**Calculated band gaps for crystals of space group Imm2**

Take 9 crystals of space group Imm2. Their band gaps were worked out with PBE in CP2K, and that is what the table shows. The geometries used here come from an earlier relaxation with PBEsol. Unlike the other columns, the mean atomic mass follows from the formula alone.

| crystal | mean atomic mass (u) | band gap (eV) |
|---|---|---|
| SiC | 20 | 0.44 |
| HfTiSi2O8 | 34 | 1.83 |
| TaNbCr2O8 | 42 | 0.96 |
| TaNbFe2O8 | 43 | 0.56 |
| GaIn2P3 | 65 | 0.87 |
| NbWC2 | 75 | 0.00 |
| SiGe4Sn4C | 81 | 0.00 |
| TaW3Si7Ge | 83 | 0.00 |
| Sc2In2Te3Se3 | 94 | 0.00 |

Of the crystals here, 3 contain oxygen. Their mean band gap is 1.12 eV, against 0.22 eV for the others. If you sort by band gap, the mean atomic masses tend to drop as you go, so a larger band gap mostly goes with a lower mean atomic mass. An exception is TaNbCr2O8: its band gap is larger than that of SiC (0.96 eV against 0.44 eV), yet its mean atomic mass is higher (42 u against 20 u).